# Results for crystals of three elements: Fermi velocity, formation energy and mean nearest-neighbour distance

The table lists Fermi velocity, formation energy and mean nearest-neighbour distance for 8 crystals of three elements. We compute all values with LDA in Quantum ESPRESSO.

| crystal | structure | mean Fermi velocity (×10⁵ m/s) | formation energy (eV/atom) | mean nearest-neighbour distance (Å) |
|---|---|---|---|---|
| WSiC2 | P3m1 | 4.6 | 0.30 | 1.9172 |
| NbSiC2 | P-4m2 | 3.4 | 0.25 | 1.9460 |
| TaNbSi2 | P4/mmm | 5.5 | -0.17 | 2.5314 |
| NbCrC | P3m1 | 3.9 | -0.26 | 2.0198 |
| CrWB2 | Amm2 | 4.3 | -0.48 | 2.0078 |
| BeCuS2 | P-4m2 | 3.2 | -0.71 | 2.1026 |
| AlCuPt2 | P4/mmm | 6.0 | -0.72 | 2.6142 |
| TiTaC2 | R-3m | 6.8 | -0.87 | 2.1649 |

The formation energy is highest for WSiC2 (0.30 eV/atom) and lowest for TiTaC2 (-0.87 eV/atom). The table shows the mean nearest-neighbour distance mostly running against the formation energy: higher formation energy, smaller mean nearest-neighbour distance.

TaNbSi2 and CrWB2 do not fit the tendency. With the higher formation energy (-0.17 eV/atom against -0.48 eV/atom), TaNbSi2 still has the larger mean nearest-neighbour distance (2.5314 Å against 2.0078 Å). Averaged over the 3 crystals that contain silicon, the formation energy is 0.13 eV/atom, against -0.61 eV/atom for the rest. BeCuS2 matches AlCuPt2 closely in formation energy (-0.71 eV/atom against -0.72 eV/atom) but not in mean nearest-neighbour distance, where it has 2.1026 Å against 2.6142 Å.